Calculated density and volume per atom for crystals of space group P-3m1

This table covers 10 crystals of space group P-3m1. Their density and volume per atom were calculated in VASP at the rVV10 level. The mean atomic mass is not a calculated result but follows from the formula.

```json
[
  {"crystal": "NbSn3S8", "density (g/cm³)": 4.2, "mean atomic mass (u)": 58.8, "volume per atom (Å³)": 23.158},
  {"crystal": "Al3Cu2", "density (g/cm³)": 4.6, "mean atomic mass (u)": 41.6, "volume per atom (Å³)": 15.180},
  {"crystal": "Y2Ge2O5", "density (g/cm³)": 4.9, "mean atomic mass (u)": 44.8, "volume per atom (Å³)": 15.059},
  {"crystal": "GeSnO4", "density (g/cm³)": 5.6, "mean atomic mass (u)": 42.6, "volume per atom (Å³)": 12.581},
  {"crystal": "Ga4GeTe7", "density (g/cm³)": 6.1, "mean atomic mass (u)": 103.7, "volume per atom (Å³)": 28.468},
  {"crystal": "SbTe", "density (g/cm³)": 6.1, "mean atomic mass (u)": 124.7, "volume per atom (Å³)": 34.103},
  {"crystal": "Pb2Bi2Te5", "density (g/cm³)": 7.4, "mean atomic mass (u)": 163.4, "volume per atom (Å³)": 36.856},
  {"crystal": "WMoSe4", "density (g/cm³)": 7.7, "mean atomic mass (u)": 99.3, "volume per atom (Å³)": 21.471},
  {"crystal": "ReTeSe", "density (g/cm³)": 8.9, "mean atomic mass (u)": 130.9, "volume per atom (Å³)": 24.402},
  {"crystal": "WTeSe", "density (g/cm³)": 9.0, "mean atomic mass (u)": 130.1, "volume per atom (Å³)": 24.091}
]
```

On the whole, entries whose mean atomic mass is higher also show a larger volume per atom. ReTeSe runs against this trend: its mean atomic mass is higher than that of SbTe (130.9 u against 124.7 u), yet its volume per atom, at 24.402 Å³, is smaller than the 34.103 Å³ of SbTe.

Mean volume per atom: 29.584 Å³ for the 5 crystals that contain tellurium, 17.490 Å³ for the others. The largest volume per atom in the table belongs to Pb2Bi2Te5 (36.856 Å³), the smallest to GeSnO4 (12.581 Å³).